## Maximum atomic spin moment and gap between filled and empty levels of point defects in crystals that contain nitrogen

This table gives calculated values of maximum atomic spin moment and gap between filled and empty levels for 6 point defects in crystals that contain nitrogen. The calculations were done with PBEsol in CP2K 2026.2.

| crystal | crystal structure | defect | max. spin moment of an atom (μB) | gap between filled and empty levels (eV) |
|---|---|---|---|---|
| GaN | wurtzite | 25% Au | 0.06 | 0.00 |
| AlGa3In4N8 | P-4 | Ga vacancy (site 2 of 2), cell of 31 atoms | 0.31 | 0.00 |
| Li3N | P6/mmm | Pt-doped, +1% biaxial strain in the (0001) plane, cell of 32 atoms | 0.35 | 0.00 |
| Al2GaN3 | Cmc2_1 | N vacancy (site 3 of 3), cell of 47 atoms | 0.25 | 0.34 |
| BaCSNCl | P2_1/m | N-on-C antisite, cell of 30 atoms | 0.44 | 0.93 |
| Si3N4 | P31c | C-doped, cell of 28 atoms | 0.75 | 1.11 |

Among the crystals in the table, 3 contain gallium. Their mean gap between filled and empty levels is 0.11 eV, whereas the mean for the others is 0.68 eV. The gap between filled and empty levels and the maximum atomic spin moment tend to rise together in this table, although not without exception. Not every pair follows this. The maximum atomic spin moment of the N vacancy in Al2GaN3 (0.25 μB) is smaller than that of Pt-doped Li3N (0.35 μB), even though the N vacancy in Al2GaN3 has a larger gap between filled and empty levels, 0.34 eV against 0.00 eV.